The following table collects the calculated density of states near the Fermi level and Fermi velocity of 6 crystals of space group R-3m that contain tungsten. The calculations were carried out in the unnamed code at the r2SCAN level. The geometries on which these values rest were obtained by relaxation with PBEsol. The mean atomic mass is determined by the formula alone and requires no calculation.

| crystal | mean atomic mass (u) | DOS within 0.2 eV of the Fermi level (states/eV per atom) | mean Fermi velocity (×10⁵ m/s) |
|---|---|---|---|
| TiWC2 | 63.93 | 0.3 | 6.399 |
| PtW | 189.46 | 0.8 | 6.397 |
| RuW | 142.45 | 0.9 | 5.962 |
| CuW | 123.69 | 0.6 | 5.954 |
| CoW | 121.39 | 0.9 | 4.599 |
| NiW | 121.27 | 1.0 | 4.490 |

Crystals with a higher Fermi velocity tend to have a lower density of states near the Fermi level. An exception is PtW compared with CuW. Although PtW has the higher Fermi velocity, 6.397 ×10⁵ m/s against 5.954 ×10⁵ m/s, its density of states near the Fermi level of 0.8 states/eV per atom is higher than the 0.6 states/eV per atom of CuW. For TiWC2 and PtW, nearly equal values of Fermi velocity (6.399 ×10⁵ m/s, 6.397 ×10⁵ m/s) are accompanied by clearly different values of density of states near the Fermi level (0.3 states/eV per atom, 0.8 states/eV per atom). The highest Fermi velocity in the table belongs to TiWC2, with 6.399 ×10⁵ m/s, and the lowest to NiW, with 4.490 ×10⁵ m/s.